The calculations cover 10 crystals of space group P2_1/c that contain iridium. They were run with PET-OMat-S in UPET. The table collects the resulting lattice parameter c, mean nearest-neighbour distance and lattice parameter b. The mean atomic mass is not a calculated result. It follows directly from the formula.

```json
[
  {"crystal": "IrMoO4", "c (Å)": 5.621, "mean atomic mass (u)": 58.7, "mean nearest-neighbour distance (Å)": 1.996, "b (Å)": 4.63},
  {"crystal": "IrWO4", "c (Å)": 5.668, "mean atomic mass (u)": 73.3, "mean nearest-neighbour distance (Å)": 2.008, "b (Å)": 4.66},
  {"crystal": "TiIrO4", "c (Å)": 5.504, "mean atomic mass (u)": 50.7, "mean nearest-neighbour distance (Å)": 1.964, "b (Å)": 4.66},
  {"crystal": "TaIrO4", "c (Å)": 5.658, "mean atomic mass (u)": 72.9, "mean nearest-neighbour distance (Å)": 2.000, "b (Å)": 4.87},
  {"crystal": "NiIrGe2", "c (Å)": 5.602, "mean atomic mass (u)": 99.0, "mean nearest-neighbour distance (Å)": 2.419, "b (Å)": 6.13},
  {"crystal": "IrAs2", "c (Å)": 6.238, "mean atomic mass (u)": 114.0, "mean nearest-neighbour distance (Å)": 2.470, "b (Å)": 6.15},
  {"crystal": "PdIrGe2", "c (Å)": 5.660, "mean atomic mass (u)": 111.0, "mean nearest-neighbour distance (Å)": 2.488, "b (Å)": 6.30},
  {"crystal": "Al9Ir2", "c (Å)": 8.790, "mean atomic mass (u)": 57.0, "mean nearest-neighbour distance (Å)": 2.543, "b (Å)": 6.45},
  {"crystal": "GaIr2Ge", "c (Å)": 5.863, "mean atomic mass (u)": 131.7, "mean nearest-neighbour distance (Å)": 2.519, "b (Å)": 6.83},
  {"crystal": "IrBi2", "c (Å)": 7.078, "mean atomic mass (u)": 203.4, "mean nearest-neighbour distance (Å)": 2.751, "b (Å)": 6.90}
]
```

Al9Ir2 has the largest lattice parameter c here, 8.790 Å. TiIrO4 has the smallest, 5.504 Å. A larger mean nearest-neighbour distance usually means a larger lattice parameter c in this table. The link is a tendency, not an exact one. One exception is NiIrGe2 against TaIrO4. NiIrGe2 has the larger mean nearest-neighbour distance (2.419 Å against 2.000 Å). Yet its lattice parameter c is smaller: 5.602 Å against 5.658 Å.